The table below lists the defect formation energy and density of states near the Fermi level of 12 point defects in crystals that contain titanium, all calculated with PBE in GPAW 26.7.0.

| crystal | crystal structure | defect | defect formation energy (eV) | DOS within 0.4 eV of the Fermi level (states/eV per atom) |
|---|---|---|---|---|
| ZrTiSi4 | F222 | Zr vacancy, cell of 35 atoms | 3.86 | 0.43 |
| TiSi2 | Fddd | Si-on-Ti antisite, cell of 36 atoms | 2.59 | 0.41 |
| TiGa5Co | P4/mmm | Ga interstitial, cell of 29 atoms | 2.42 | 0.52 |
| Ti4Al7Pt | Pmmm | Al vacancy (site 2 of 5), cell of 23 atoms | 2.07 | 0.66 |
| ZrTiPTe2 | – | Te vacancy (next to 1 Ti and 2 Zr), sheet, cell of 19 atoms | 1.92 | 0.51 |
| TiAl3Ni2 | P-3m1 | Al vacancy (next to 6 Al and 6 Ni), cell of 23 atoms | 1.87 | 0.77 |
| TiAu | P4/nmm | Au vacancy, cell of 31 atoms | 1.81 | 0.67 |
| Ti2CN | R-3m | O interstitial, cell of 29 atoms | 1.78 | 0.31 |
| Ti4AlGeC2 | P-6m2 | Al-on-Ge antisite, −1.2% biaxial strain in the (0001) plane, cell of 32 atoms | 0.37 | 0.39 |
| Ti8C5 | R-3m | C vacancy (site 3 of 3), cell of 25 atoms | −0.07 | 0.60 |
| Hf3TiC4 | Cmmm | Hf-on-Ti antisite, cell of 32 atoms | −0.36 | 0.15 |
| Ti5Ge3 | P6_3/mcm | H interstitial, cell of 33 atoms | −0.47 | 0.81 |

Of the crystals in the table, the H interstitial in Ti5Ge3 has the highest density of states near the Fermi level (0.81 states/eV per atom) and the Hf-on-Ti antisite in Hf3TiC4 the lowest density of states near the Fermi level (0.15 states/eV per atom). I could not find any clear connection between the density of states near the Fermi level and the defect formation energy in these crystals. If you separate out the 4 crystals that contain carbon, their mean density of states near the Fermi level is 0.36 states/eV per atom, compared with 0.60 states/eV per atom for the rest. The defects are neutral, and their energies refer to atoms exchanged with the pure elements.